**Calculation of formation energies for crystals of space group Pnma**

The table lists the formation energies of 10 crystals of space group Pnma, as calculated at the PBEsol level with VASP. The mean atomic mass is not a result of the calculations but follows directly from the chemical formula.

| crystal | mean atomic mass (u) | formation energy (eV/atom) |
|---|---|---|
| CuBiS2 | 84.2 | -0.319 |
| Ni3Sn2 | 82.7 | -0.328 |
| AlAu | 112.0 | -0.431 |
| ZrGa | 80.5 | -0.683 |
| ZrAs2 | 80.4 | -0.921 |
| SnPbO3 | 74.8 | -1.499 |
| Ba2SnO4 | 65.3 | -2.295 |
| Ba2GeO4 | 58.8 | -2.551 |
| LaVO3 | 47.6 | -3.043 |
| TiO2 | 26.6 | -3.110 |

The mean atomic mass and the formation energy are found to rise together in most cases. Not every pair fits. For AlAu the mean atomic mass is 112.0 u and the formation energy is -0.431 eV/atom. For CuBiS2 they are 84.2 u and -0.319 eV/atom. The formation energy of AlAu is lower, although its mean atomic mass is higher.

Of all entries, CuBiS2 has the highest formation energy and TiO2 the lowest, with -0.319 eV/atom and -3.110 eV/atom respectively. A mean formation energy of -2.500 eV/atom is obtained for the 5 crystals that contain oxygen, compared with -0.536 eV/atom for the rest.